## Table of band gap and volume per atom for crystals that contain caesium

Calculated values of band gap and volume per atom are tabulated for 8 crystals that contain caesium. The method is PBEsol and the program SIESTA. The mean atomic mass column is obtained from the formula, not from the calculations.

| crystal | band gap (eV) | mean atomic mass (u) | volume per atom (Å³) |
|---|---|---|---|
| CsAlF4 (P4/mmm) | 7.0 | 39 | 14.83 |
| CsNaCl2 (P4/mmm) | 3.8 | 57 | 34.42 |
| Cs2InAgCl6 (Fm-3m) | 0.8 | 70 | 28.33 |
| Cs2Sn2IBr4Cl (P4/mmm) | 0.2 | 99 | 38.57 |
| CsSnBr2Cl (P4/mmm) | 0.2 | 89 | 36.43 |
| CsTlBr3 (Fm-3m) | 0.0 | 115 | 37.53 |
| CsCdH3 (cubic perovskite) | 0.0 | 50 | 15.24 |
| CsMn2P2 (I4/mmm) | 0.0 | 61 | 20.35 |

The extremes of volume per atom are Cs2Sn2IBr4Cl with 38.57 Å³ and CsAlF4 with 14.83 Å³. On the whole, the volume per atom is larger where the mean atomic mass is higher.

The tendency does not hold for Cs2InAgCl6 and CsNaCl2. Although Cs2InAgCl6 has the higher mean atomic mass of the two (70 u, 57 u), its volume per atom of 28.33 Å³ is smaller than the 34.42 Å³ of CsNaCl2. For the 3 crystals that contain bromine, the mean volume per atom is 37.51 Å³. The remaining crystals give 22.63 Å³. Calculations of this sort leave open whether all these crystals can be made. Some have so far existed only on paper.